Table of lattice parameter a, band gap and formation energy for crystals of space group Pmma that contain nitrogen

The lattice parameter a, band gap and formation energy of 9 crystals of space group Pmma that contain nitrogen are listed below. They were computed with VASP, using PBEsol. Unlike the other columns, the mean atomic mass comes from the formula alone.

| crystal | mean atomic mass (u) | a (Å) | band gap (eV) | formation energy (eV/atom) |
|---|---|---|---|---|
| Sc2AlInN4 | 36 | 4.4858 | 1.294 | −1.212 |
| AlMoN2 | 38 | 5.1147 | 0.000 | −0.717 |
| VMoN2 | 44 | 5.4640 | 0.000 | −0.953 |
| NbWCN | 76 | 5.4852 | 0.000 | −0.554 |
| LaTiNO2 | 47 | 5.5830 | 0.725 | −2.814 |
| NbMoN2 | 54 | 5.7145 | 0.000 | −0.948 |
| LuHfNO2 | 80 | 5.8922 | 1.006 | −2.530 |
| LaHfNO2 | 73 | 5.9018 | 1.272 | −2.861 |
| LaZrNO2 | 55 | 5.9609 | 1.310 | −2.751 |

Of all crystals in the table, LaZrNO2 has the largest lattice parameter a, at 5.9609 Å. The smallest lattice parameter a belongs to Sc2AlInN4, at 4.4858 Å. As a tendency, the mean atomic mass is higher in crystals whose lattice parameter a is larger. This does not hold for every pair. NbMoN2 does not fit the pattern when set beside NbWCN. Its lattice parameter a is larger (5.7145 Å against 5.4852 Å). Its mean atomic mass is lower (54 u against 76 u). Compare VMoN2 with NbWCN. Their values of lattice parameter a are close, at 5.4640 Å and 5.4852 Å. Their values of mean atomic mass are not: 44 u and 76 u. Along LaTiNO2 5.5830 Å, LaZrNO2 5.9609 Å, LaHfNO2 5.9018 Å, one element is replaced by the next one down its group. The lattice parameter a follows no steady direction. A calculated crystal is not necessarily one that can be made. These calculations do not decide this. Some of the crystals here are known only on paper.